# Calculated electron affinity, band gap and mean nearest-neighbour distance of films with (11-20) faces that contain tellurium

We report the electron affinity, band gap and mean nearest-neighbour distance of 16 films with (11-20) faces that contain tellurium. Every value results from a calculation with PBEsol in GPAW.

```json
[
  {"crystal": "Zn3TeSeS(11-20)", "crystal structure": "P3m1", "film": "6.0 Å", "electron affinity (eV)": 3.748, "band gap (eV)": 1.84, "mean nearest-neighbour distance (Å)": 2.3687},
  {"crystal": "AlInTeC(11-20)", "crystal structure": "R3m", "film": "7.7 Å", "electron affinity (eV)": 3.953, "band gap (eV)": 0.96, "mean nearest-neighbour distance (Å)": 2.1592},
  {"crystal": "LiInTe2(11-20)", "crystal structure": "P3m1", "film": "6.8 Å", "electron affinity (eV)": 4.191, "band gap (eV)": 1.25, "mean nearest-neighbour distance (Å)": 2.6947},
  {"crystal": "MgCdTe2(11-20)", "crystal structure": "P3m1", "film": "4.6 Å", "electron affinity (eV)": 3.201, "band gap (eV)": 2.61, "mean nearest-neighbour distance (Å)": 2.7291},
  {"crystal": "Mg2TeS(11-20)", "crystal structure": "–", "film": "9 Å, S at the surface", "electron affinity (eV)": 3.370, "band gap (eV)": 2.70, "mean nearest-neighbour distance (Å)": 2.4943},
  {"crystal": "ZnCd2Te3(11-20)", "crystal structure": "P3m1", "film": "4.5 Å", "electron affinity (eV)": 3.289, "band gap (eV)": 2.10, "mean nearest-neighbour distance (Å)": 2.6474},
  {"crystal": "Mg2TeSe(11-20)", "crystal structure": "–", "film": "9 Å, Se at the surface", "electron affinity (eV)": 3.445, "band gap (eV)": 2.65, "mean nearest-neighbour distance (Å)": 2.5838},
  {"crystal": "GeTe(11-20)", "crystal structure": "R3m", "film": "6.2 Å", "electron affinity (eV)": 4.372, "band gap (eV)": 0.40, "mean nearest-neighbour distance (Å)": 2.6693},
  {"crystal": "GaAuTeSe(11-20)", "crystal structure": "R3m", "film": "8.6 Å", "electron affinity (eV)": 4.287, "band gap (eV)": 0.87, "mean nearest-neighbour distance (Å)": 2.4846},
  {"crystal": "NaBiTe2(11-20)", "crystal structure": "R3m", "film": "10.5 Å", "electron affinity (eV)": 4.000, "band gap (eV)": 0.97, "mean nearest-neighbour distance (Å)": 2.9183},
  {"crystal": "Cd2SnTeSe2(11-20)", "crystal structure": "P3m1", "film": "4.2 Å", "electron affinity (eV)": 3.422, "band gap (eV)": 1.92, "mean nearest-neighbour distance (Å)": 2.6307},
  {"crystal": "CdPbTe2(11-20)", "crystal structure": "R-3m", "film": "8.8 Å", "electron affinity (eV)": 4.250, "band gap (eV)": 0.48, "mean nearest-neighbour distance (Å)": 2.8507},
  {"crystal": "InAuTe2(11-20)", "crystal structure": "P3m1", "film": "6.8 Å", "electron affinity (eV)": 4.480, "band gap (eV)": 0.61, "mean nearest-neighbour distance (Å)": 2.7364},
  {"crystal": "In2TeC(11-20)", "crystal structure": "R3m", "film": "5.9 Å", "electron affinity (eV)": 4.327, "band gap (eV)": 0.33, "mean nearest-neighbour distance (Å)": 2.3234},
  {"crystal": "GeSnTeS(11-20)", "crystal structure": "R3m", "film": "4.2 Å", "electron affinity (eV)": 3.851, "band gap (eV)": 1.00, "mean nearest-neighbour distance (Å)": 2.5587},
  {"crystal": "PtTeSe(11-20)", "crystal structure": "P3m1", "film": "3.9 Å", "electron affinity (eV)": 4.134, "band gap (eV)": 0.00, "mean nearest-neighbour distance (Å)": 2.5017}
]
```

The band gap ranges from 0.00 eV for PtTeSe(11-20) to 2.70 eV for Mg2TeS(11-20). The electron affinity and the band gap run in opposite directions: where the electron affinity is larger, the band gap is usually smaller. One exception is InAuTe2(11-20): its electron affinity is larger than that of PtTeSe(11-20) (4.480 eV against 4.134 eV), yet its band gap is larger (0.61 eV against 0.00 eV). LiInTe2(11-20) and AlInTeC(11-20) form another exception. LiInTe2(11-20) has the larger electron affinity (4.191 eV versus 3.953 eV), yet its band gap is larger (1.25 eV versus 0.96 eV). The 3 crystals that contain magnesium have a mean band gap of 2.65 eV, and the remaining ones a mean band gap of 0.98 eV.